The band gap, volume per atom and lattice parameter c of crystals with the rutile structure

The table lists the band gap, volume per atom and lattice parameter c of 6 crystals with the rutile structure, calculated with optB86b-vdW in VASP.

```
crystal,band gap (eV),volume per atom (Å³),c (Å)
SnO2,0.8,12.38,3.235
TiO2,1.8,10.52,2.961
SiO2,5.3,7.94,2.694
HfO2,3.9,12.51,3.216
PbO2,0.0,14.63,3.449
TiS2,0.0,19.35,3.387
```

The volume per atom is largest for TiS2, with 19.35 Å³, and smallest for SiO2, with 7.94 Å³. Crystals with a larger volume per atom generally have a larger lattice parameter c as well. Take HfO2 and SnO2. The volume per atom of HfO2 is larger, 12.51 Å³ against 12.38 Å³, but its lattice parameter c, 3.216 Å, is smaller than that of SnO2, 3.235 Å.